### Sheets that contain sulfur and their mean nearest-neighbour distance, energy above the bulk and work function

Here you find calculated mean nearest-neighbour distance, energy above the bulk and work function for 7 sheets that contain sulfur. The method is r2SCAN+D3(BJ)-ATM, and the program is the unnamed code.

| crystal | form | mean nearest-neighbour distance (Å) | energy above the bulk (J/m²) | work function (eV) |
|---|---|---|---|---|
| ReMoS4 | 4 layers | 2.3798 | 0.34 | 4.55 |
| Nb2PdSe2S4 | single layer | 2.4270 | 0.33 | 5.44 |
| TaSnS4 | single layer | 2.4865 | 0.27 | 5.59 |
| NbSnS4 | 3 layers | 2.4811 | 0.29 | 5.81 |
| TaWS4 | 2 layers | 2.4209 | 0.36 | 6.01 |
| VWS4 | 4 layers | 2.3592 | 0.38 | 6.02 |
| TaS2 | 3 layers | 2.4677 | 0.33 | 6.09 |

Compare the energy above the bulk and mean nearest-neighbour distance columns. Mostly, where the energy above the bulk is higher, the mean nearest-neighbour distance is smaller. Compare TaWS4 (energy above the bulk 0.36 J/m², mean nearest-neighbour distance 2.4209 Å) with ReMoS4 (energy above the bulk 0.34 J/m², mean nearest-neighbour distance 2.3798 Å). TaWS4 has the higher energy above the bulk, yet the larger mean nearest-neighbour distance. Of all crystals in the table, VWS4 has the highest energy above the bulk (0.38 J/m²). TaSnS4 has the lowest energy above the bulk (0.27 J/m²).